The change in volume per atom and distance to the site's neighbours of 8 point defects in crystals that contain magnesium are given in the table below. None of these values is measured: each was calculated with MACE-MPA-0 in MACE.

\begin{tabular}{lrrrr}
\hline
crystal & crystal structure & defect & change in volume (\%) & mean distance to neighbours (Å) \\
\hline
Mg2Zn3CdS6 & P3m1 & 16.7\% P & 0.62 & 2.3988 \\
Mg3BN3 & P4/mmm & O-doped, cell of 56 atoms & -0.67 & 2.2078 \\
Mg2SiGeO6 & R3 & In-doped, cell of 40 atoms & 4.44 & 2.1317 \\
MgF2 & P4\_2/mnm & O-doped, −1\% biaxial strain in the (001) plane, cell of 24 atoms & 0.65 & 2.0368 \\
Mg2Pd3O8 & P6\_3mc & Au-doped, cell of 26 atoms & 1.54 & 2.1913 \\
Mg2SiSnO6 & R3 & Al-doped, cell of 40 atoms & -1.22 & 1.9958 \\
MgZnCdTe3 & P3m1 & I-doped, cell of 36 atoms & 0.35 & 3.1082 \\
MgZn4O5 & Imm2 & 12.5\% Fe & 0.67 & 2.0329 \\
\hline
\end{tabular}

Of the crystals in the table, In-doped Mg2SiGeO6 has the largest change in volume per atom (4.44 %) and Al-doped Mg2SiSnO6 has the smallest change in volume per atom (-1.22 %). In this table there is no clear relationship between the distance to the site's neighbours and the change in volume per atom.